The table lists the bulk modulus and Young's modulus of 10 crystals that contain cobalt, calculated with SevenNet-0 in SevenNet. The column for mean atomic mass comes from the formula, not from the calculations.

| crystal | bulk modulus (GPa) | mean atomic mass (u) | Young's modulus (GPa) |
|---|---|---|---|
| MnCoB2 (Pmn2_1) | 249.10 | 34 | 206.8 |
| Co2Mo (cubic Laves) | 265.58 | 71 | 177.0 |
| CoPdPt (P3m1) | 163.91 | 120 | 174.2 |
| FeCo3Ni3Pd (P-4m2) | 204.36 | 64 | 157.7 |
| Co4NiGe (P-6m2) | 188.71 | 61 | 147.3 |
| Nb4Co7Cu (P2/m) | 201.12 | 71 | 146.4 |
| FeCoPd2 (Pmmm) | 116.95 | 82 | 105.6 |
| Co3Ni5Si3Ge5 (Pm) | 149.92 | 57 | 103.7 |
| Al2Co (CdI2 type) | 173.15 | 38 | 83.9 |
| Al4Co (R-3m) | 99.83 | 33 | 61.9 |

Compared pair by pair, the crystal whose bulk modulus is higher usually has the higher Young's modulus too. Nb4Co7Cu and CoPdPt run counter to this tendency. The bulk modulus of Nb4Co7Cu (201.12 GPa) exceeds that of CoPdPt (163.91 GPa), whereas the Young's modulus of Nb4Co7Cu (146.4 GPa) is lower than that of CoPdPt (174.2 GPa). Likewise, the Young's modulus of Al2Co is lower than that of FeCoPd2 (83.9 GPa against 105.6 GPa), even though Al2Co has the higher bulk modulus, 173.15 GPa against 116.95 GPa. Of all entries, Co2Mo has the highest bulk modulus (265.58 GPa) and Al4Co the lowest bulk modulus (99.83 GPa).